**Calculated band gap, maximum zone-centre phonon frequency without LO shift and minimum optical phonon frequency for crystals of space group P6_3mc**

For 8 crystals of space group P6_3mc, band gap, maximum zone-centre phonon frequency without LO shift and minimum optical phonon frequency were computed using LDA in the unnamed code, and the results are collected below.

| crystal | band gap (eV) | max. phonon at Γ, no LO shift (cm⁻¹) | min. optical phonon at Γ (cm⁻¹) |
|---|---|---|---|
| H4NF | 6.03 | 3058 | 58 |
| ZrSiC2 | 0.60 | 835 | 41 |
| WSiC2 | 0.00 | 791 | 59 |
| MoSiC2 | 0.00 | 789 | 77 |
| HfSiC2 | 0.93 | 848 | 46 |
| TaGeC2 | 0.00 | 653 | 49 |
| TiSiC2 | 0.92 | 802 | 106 |
| TaSiC2 | 0.00 | 725 | 65 |

Series with one element replaced by the next heavier one in its group: TiSiC2 0.92 eV, ZrSiC2 0.60 eV, HfSiC2 0.93 eV. The band gap rises at some steps and falls at others. Crystals with a higher maximum zone-centre phonon frequency without LO shift mostly have a larger band gap as well, though not in every case. Not every pair fits. ZrSiC2 has 835 cm⁻¹ for the maximum zone-centre phonon frequency without LO shift and TiSiC2 has 802 cm⁻¹, but the band gap of ZrSiC2 (0.60 eV) is smaller than that of TiSiC2 (0.92 eV). Band gaps from LDA tend to be smaller than measured.